### Results for crystals of space group P6_3/mmc: density of states near the Fermi level, density and volume per atom

We computed the density of states near the Fermi level, density and volume per atom of 6 crystals of space group P6_3/mmc at the revPBE level in GPAW, and the table gathers the values. We include the mean atomic mass for reference. It is obtained from the formula, not computed. Because revPBE usually overestimates volumes by a small amount, the resulting densities are slightly too low.

```
crystal  DOS within 0.2 eV of the Fermi level (states/eV per atom)  density (g/cm³)  mean atomic mass (u)  volume per atom (Å³)
NbC                                                            0.5              6.6                    52                  13.3
ZrAs                                                           0.3              6.6                    83                  20.8
Ni2Ge                                                          0.6              8.7                    63                  12.1
Li2Ga                                                          0.4              2.7                    28                  17.0
GaMo2                                                          0.9              9.3                    87                  15.6
TiC                                                            0.1              4.0                    30                  12.3
```

Crystals with a higher density of states near the Fermi level mostly show a higher density too, although not every pair need follow this. The trend does not hold for Li2Ga and ZrAs. Although the density of states near the Fermi level of Li2Ga is higher (0.4 states/eV per atom versus 0.3 states/eV per atom), its density (2.7 g/cm³) is lower than that of ZrAs (6.6 g/cm³). The density of states near the Fermi level is highest for GaMo2 (0.9 states/eV per atom) and lowest for TiC (0.1 states/eV per atom).